Results for crystals of space group I-4: effective electron mass, volume per atom and band gap

The 9 crystals of space group I-4 in the table below were calculated with r2SCAN+rVV10 in the unnamed code, and for each we give the effective electron mass, volume per atom and band gap.

```
crystal     electron mass (mₑ)  volume per atom (Å³)  band gap (eV)
SiSnPb2P4                  0.3                24.422           0.30
Zn2SiSnP4                  0.4                20.508           1.43
Mg2SiGeAs4                 0.5                23.803           1.43
Sc2TaBiO8                  1.3                11.239           2.05
Sc2TaVO8                   3.4                10.588           2.80
BaCaWPbO6                  0.9                14.290           3.09
Sc2TaNbO8                  2.4                10.789           3.87
ZrHfSiGeO8                 2.2                10.034           4.76
Hf2SiGeO8                  1.5                 9.958           5.25
```

At the top end of the volume per atom values sits SiSnPb2P4 with 24.422 Å³. At the bottom end is Hf2SiGeO8 with 9.958 Å³. As a rule, though not a strict one, the band gap decreases as the volume per atom increases. One exception is given by BaCaWPbO6 and Sc2TaBiO8: the volume per atom is larger for BaCaWPbO6 (14.290 Å³) than for Sc2TaBiO8 (11.239 Å³), while the band gap is larger for BaCaWPbO6 (3.09 eV) than for Sc2TaBiO8 (2.05 eV).